This table collects 20 crystals that contain scandium together with their shear modulus, formation energy and Debye temperature. The values come from calculations with MACE-MPA-0, run in MACE.

| crystal | structure | shear modulus (GPa) | formation energy (eV/atom) | elastic Debye temperature (K) |
|---|---|---|---|---|
| Sc3AlO6 | R3 | 89.80 | -3.5079 | 717.4 |
| Sc5Al3N8 | P-6m2 | 74.48 | -1.5608 | 662.0 |
| ScNbO4 | Cmmm | 81.32 | -3.1367 | 609.4 |
| Sc2GaInO6 | R-3 | 68.95 | -2.7281 | 532.8 |
| ScNbO4 | P2/c | 61.44 | -3.1878 | 530.0 |
| ScTaO4 | I4_1md | 87.17 | -3.3449 | 526.2 |
| ScS | rock salt | 62.18 | -1.8784 | 525.9 |
| LuYScAlO6 | R3 | 77.56 | -3.5098 | 523.6 |
| ScNb2AlO8 | C222 | 46.06 | -2.9938 | 476.5 |
| ScSbO4 | I4_1/amd | 50.63 | -2.2610 | 459.4 |
| ScIn3O6 | R32 | 64.64 | -2.1987 | 457.4 |
| ScGaIn6O12 | R3 | 63.72 | -1.9793 | 446.8 |
| Sc2AlGa | Cmmm | 44.65 | -0.5147 | 410.6 |
| ScPb2AsO6 | P4/mmm | 65.65 | -1.7961 | 403.9 |
| Sc2PCl3 | P4/mmm | 32.66 | -1.6854 | 402.5 |
| Mg2Sc6O | Fm-3m | 31.41 | -0.6692 | 394.9 |
| Sc2GaCo | P4/mmm | 47.03 | -0.5027 | 382.6 |
| MgSc4ZnS8 | F-43m | 26.98 | -1.6929 | 366.1 |
| ScCoPd | Imma | 44.05 | -0.4765 | 324.8 |
| Sc2PI3 | P4/mmm | 24.68 | -0.9422 | 246.0 |

Of all the crystals in the table, Sc3AlO6 has the highest shear modulus, 89.80 GPa, and Sc2PI3 has the lowest, 24.68 GPa. There is a tendency here: a higher shear modulus usually goes along with a higher Debye temperature. The trend is not followed by ScPb2AsO6 and ScNb2AlO8. The shear modulus of ScPb2AsO6 is higher (65.65 GPa, against 46.06 GPa for ScNb2AlO8), while the Debye temperature of ScPb2AsO6, at 403.9 K, is lower than the 476.5 K of ScNb2AlO8. Likewise, ScTaO4 has a higher shear modulus than Sc5Al3N8 (87.17 GPa and 74.48 GPa), and still its Debye temperature (526.2 K) is lower than that of Sc5Al3N8 (662.0 K). On average, the shear modulus is 65.70 GPa for the 12 crystals that contain oxygen and 44.59 GPa for the remaining ones.